## Surface energy, band gap and ionisation energy across a set of films that contain gallium

For 12 films that contain gallium, we calculated the surface energy, band gap and ionisation energy with PBE, running Quantum ESPRESSO. Here is what came out.

```
crystal           crystal structure    film  surface energy (J/m²)  band gap (eV)  ionisation energy (eV)
GaAlP2(11-20)                  P3m1   3.9 Å                   0.61           2.10                   5.875
NbGaO4(100)                    Cmmm   6.5 Å                   1.02           1.78                   7.465
Al2GaP3(010)                     Cc   5.8 Å                   0.87           0.46                   5.585
Al3GaSb4(11-20)                 R3m  11.0 Å                   0.51           0.58                   4.745
GaP(11-20)                     R-3m   7.8 Å                   0.78           1.01                   5.137
AlGa2SbP2(100)                I-4m2   4.1 Å                   0.49           0.94                   4.715
GaInSbP(11-20)                  R3m   8.6 Å                   0.23           0.85                   4.800
AlGa3InAs5(010)                  Cm   8.3 Å                   0.55           1.13                   5.027
GaInP2(11-20)                   R3m   8.1 Å                   0.58           1.42                   5.319
Al2GaIn2Sb5(100)               Imm2   4.5 Å                   0.36           1.18                   4.956
GaAlN2(100)                  Pca2_1   8.2 Å                   1.83           2.02                   5.627
AlGa2P3(100)                 Cmc2_1  11.6 Å                   0.64           1.70                   5.541
```

On the whole, the ionisation energy follows the band gap upward, although some crystals may not fit the trend. Al2GaIn2Sb5(100) and Al2GaP3(010) go against this. The band gap of Al2GaIn2Sb5(100) is larger (1.18 eV versus 0.46 eV), but its ionisation energy, 4.956 eV, is lower than the 5.585 eV of Al2GaP3(010). GaAlP2(11-20) comes out on top for band gap with 2.10 eV, while Al2GaP3(010) sits at the bottom with 0.46 eV.